# Table of maximum atomic spin moment and substitution energy, silver-doped crystals

The table gives maximum atomic spin moment and substitution energy of 7 silver-doped crystals. These are calculated values, obtained with r2SCAN in VASP 6.6.1.

| crystal | crystal structure | defect | max. spin moment of an atom (μB) | substitution energy (eV) |
|---|---|---|---|---|
| FePt3 | P4/mmm | Ag-doped, cell of 32 atoms | 3.6 | 0.8 |
| VPt3 | Cu3Au type | Ag-doped, cell of 32 atoms | 1.8 | 1.1 |
| Fe | fcc | Ag-doped, cell of 27 atoms | 2.9 | 1.1 |
| FeCo | CsCl type | Ag-doped, cell of 32 atoms | 3.0 | 1.7 |
| MgGeP2 | I-42d | Ag-doped, cell of 40 atoms | 0.1 | 2.2 |
| MgZnO2 | Pmc2_1 | Ag-doped, cell of 32 atoms | 0.3 | 6.8 |
| LaAlO3 | R-3c | Ag-doped, cell of 40 atoms | 0.8 | 10.3 |

Crystals with a larger maximum atomic spin moment mostly have a lower substitution energy. Ag-doped LaAlO3 and Ag-doped MgGeP2 go against this. Ag-doped LaAlO3 has the larger maximum atomic spin moment (0.8 μB against 0.1 μB), yet its substitution energy is higher: 10.3 eV against 2.2 eV. Ag-doped LaAlO3 has the highest substitution energy in the table, at 10.3 eV. Ag-doped FePt3 has the lowest, at 0.8 eV. All defects are neutral. Energies refer to exchange of atoms with the pure elements.